The table lists density, band gap and volume per atom for 11 crystals of space group Cmc2_1, calculated at the PBEsol level with CP2K. Unlike the other columns, the mean atomic mass is fixed by the formula alone.

```
crystal,density (g/cm³),band gap (eV),mean atomic mass (u),volume per atom (Å³)
B3P2N,3.105,0.61,18.1,9.660
B3AsP2,3.796,1.02,28.2,12.342
Al2GaN3,4.206,3.15,27.6,10.903
Ca2Nb2O7,4.386,2.90,34.4,13.009
Sr2Nb2O7,5.136,2.66,43.0,13.905
Ba2Nb2O7,5.804,2.63,52.0,14.888
TaAlO4,6.364,3.46,45.3,11.825
MoSbP,7.685,0.00,82.9,17.912
LaTaO4,7.903,3.38,64.0,13.442
GePb3C2,8.589,0.00,119.7,23.143
WP2,9.384,0.00,81.9,14.498
```

Crystals with a higher mean atomic mass mostly have a larger volume per atom as well. An exception is TaAlO4: its mean atomic mass is higher than that of Ca2Nb2O7 (45.3 u against 34.4 u), yet its volume per atom is smaller (11.825 Å³ against 13.009 Å³). The volume per atom grows monotonically down the group (Ca2Nb2O7 13.009 Å³, Sr2Nb2O7 13.905 Å³, Ba2Nb2O7 14.888 Å³). Among these crystals, GePb3C2 shows the largest volume per atom and B3P2N the smallest, with 23.143 Å³ and 9.660 Å³.